# Table of estimated Vickers hardness, elastic constant C13 and elastic constant C44 for crystals of space group I-4m2 that contain phosphorus

We calculated the estimated Vickers hardness, elastic constant C13 and elastic constant C44 of 17 crystals of space group I-4m2 that contain phosphorus with PET-MAD-S 1.6, using UPET, and collected the results in this table.

| crystal | estimated Vickers hardness (GPa) | C13 (GPa) | C44 (GPa) |
|---|---|---|---|
| Al2InAs2P | 6 | 49.96 | 48.71 |
| AlB2P3 | 14 | 73.81 | 112.26 |
| Ga2InAsP2 | 6 | 50.17 | 50.71 |
| In3Sb2P | 4 | 38.86 | 31.38 |
| AlGa2P3 | 7 | 57.32 | 62.99 |
| Al3As2P | 6 | 52.02 | 55.10 |
| Al5As2P3 | 7 | 54.27 | 57.99 |
| AlB2PN2 | 24 | 134.66 | 189.76 |
| AlGa4P5 | 7 | 56.73 | 63.34 |
| B3PN2 | 32 | 200.28 | 300.64 |
| Al3AsP2 | 7 | 54.85 | 58.96 |
| In5SbAs2P2 | 4 | 45.38 | 34.28 |
| AlIn2SbP2 | 4 | 47.57 | 35.54 |
| AlIn2As2P | 5 | 50.70 | 41.92 |
| Ga5As4P | 6 | 46.03 | 53.89 |
| Al2BAs2P | 9 | 56.76 | 72.01 |
| AlGa2As2P | 6 | 50.04 | 54.59 |

The elastic constant C44 and the estimated Vickers hardness mostly move together, so a higher elastic constant C44 usually means a higher estimated Vickers hardness. On average, the elastic constant C44 is 168.67 GPa for the 4 crystals that contain boron and 49.95 GPa for the rest. At 300.64 GPa, the elastic constant C44 of B3PN2 is the highest elastic constant C44 here. The lowest elastic constant C44 is that of In3Sb2P, at 31.38 GPa.